## Calculated formation energies of crystals of two elements

The formation energies listed here for 8 crystals of two elements are calculated values. We obtained them with PBE in VASP. The mean atomic mass is included for reference. It follows from the formula and involves no calculation of the crystal.

```
crystal              mean atomic mass (u)  formation energy (eV/atom)
PtBi (NiAs type)                   202.03                      -0.272
InBi (CsCl type)                   161.90                       0.065
Hf6In5 (P6_3/mmc)                  149.55                      -0.117
Zn2Pb (cubic Laves)                112.65                       0.106
ScSn2 (I4_1/amd)                    94.13                      -0.472
CaIn2 (P6_3/mmc)                    89.91                      -0.444
MnRu (Cmmm)                         78.00                       0.252
LaMg2 (Immm)                        62.51                      -0.069
```

MnRu has the highest formation energy in the table, at 0.252 eV/atom. The lowest formation energy belongs to ScSn2, at -0.472 eV/atom. Within this set, there is no clear link between mean atomic mass and formation energy.